For 17 films that contain oxygen, the ionisation energy and surface energy were calculated with PBEsol, using GPAW 26.7.0, and are listed in the table.

```
crystal        crystal structure    film  ionisation energy (eV)  surface energy (J/m²)
TiSiO4(001)                 P2_1   4.8 Å                     6.0                    1.3
NbNO(001)                 P2_1/c   7.6 Å                     6.9                    1.6
Cd2As2O7(110)               C2/m   5.5 Å                     7.5                    0.6
WPbO4(001)                I4_1/a   8.9 Å                     7.0                    0.3
HfGeO4(001)               I4_1/a   7.8 Å                     7.6                    1.2
MgZnO2(11-20)                R3m   9.7 Å                     5.6                    1.2
AgIO4(100)                 I-42m  10.4 Å                     6.7                    0.1
RhAgO2(10-10)           P6_3/mmc  10.6 Å                     4.7                    1.1
ZrO2(101)               P4_2/nmc  11.8 Å                     6.8                    1.2
SiGeAs2O(010)                 Cc   6.3 Å                     5.1                    0.2
SrCeO3(11-20)               P3m1   3.8 Å                     4.5                    0.8
HfTiO4(001)                 C2/m  12.9 Å                     6.8                    0.6
MgSnO3(001)                 C2/m   6.0 Å                     6.9                    0.9
SnO2(110)                 rutile  16.8 Å                     7.4                    1.2
Sr2MgWO6(100)               I4/m   8.3 Å                     5.4                    1.4
PtGeO3(010)                   Cc  11.7 Å                     5.8                    1.4
Bi2SeO2(101)              I4/mmm   3.7 Å                     5.1                    0.4
```

The ionisation energy ranges from 4.5 eV for SrCeO3(11-20) to 7.6 eV for HfGeO4(001). No clear trend links the surface energy to the ionisation energy in the data shown.